The surface energy, work function and mean nearest-neighbour distance of films with (100) faces compared

The surface energy, work function and mean nearest-neighbour distance of 8 films with (100) faces were calculated with vdW-DF-cx in SIESTA 5.4.2, and the results are collected in the following table.

```
crystal	crystal structure	film	surface energy (J/m²)	work function (eV)	mean nearest-neighbour distance (Å)
TiNbO4(100)	Cmmm	6.6 Å	0.86	4.821	1.907
Li2Sn5(100)	P4/mbm	5.1 Å	0.65	3.724	2.935
Y2Pd2Pb(100)	P4/mbm	3.9 Å	1.55	3.218	2.852
ReMo2(100)	Fmmm	7.8 Å	3.84	3.710	2.576
TiIrO4(100)	Cmmm	6.4 Å	1.51	5.736	1.904
NbCrN(100)	P4/nmm	6.0 Å	3.64	3.600	2.005
HfCoNiSi2(100)	I-4m2	3.7 Å	2.59	4.296	2.268
CrO2(100)	P4_2/mnm	6.6 Å	1.47	6.024	1.828
```

If we order the crystals by work function, the mean nearest-neighbour distance mostly decreases along the list, so a larger work function tends to come with a smaller mean nearest-neighbour distance. A case that runs against it is Li2Sn5(100), whose work function of 3.724 eV exceeds the 3.600 eV of NbCrN(100), while its mean nearest-neighbour distance of 2.935 Å is larger than the value for NbCrN(100), 2.005 Å. Averaging the work function over the 3 crystals that contain oxygen gives 5.527 eV, compared with 3.710 eV for the rest. Of all the crystals in the table, CrO2(100) has the largest work function, 6.024 eV, and Y2Pd2Pb(100) the smallest, 3.218 eV.